# Exercise: ionisation energy and maximum atomic spin moment for a set of sheets that contain bromine

The ionisation energy and maximum atomic spin moment of 6 sheets that contain bromine appear in the table that follows. They come from calculations with HSE06, carried out in VASP. It should be borne in mind that the atomic positions and cell shapes come from a prior relaxation with rev-vdW-DF2.

| crystal | form | ionisation energy (eV) | max. spin moment of an atom (μB) |
|---|---|---|---|
| FeBr3 | 2 layers | 7.48 | 4.01 |
| CrBr3 | 2 layers | 7.46 | 3.11 |
| VBr3 | 2 layers | 7.28 | 1.91 |
| CoNiBr4 | 2 layers | 7.24 | 2.62 |
| MnZnBr4 | 2 layers | 7.23 | 4.54 |
| CrSBr | single layer | 7.01 | 3.09 |

Setting the ionisation energy against the maximum atomic spin moment, we find no consistent pattern in these crystals. The maximum atomic spin moment is largest for MnZnBr4 (4.54 μB) and smallest for VBr3 (1.91 μB).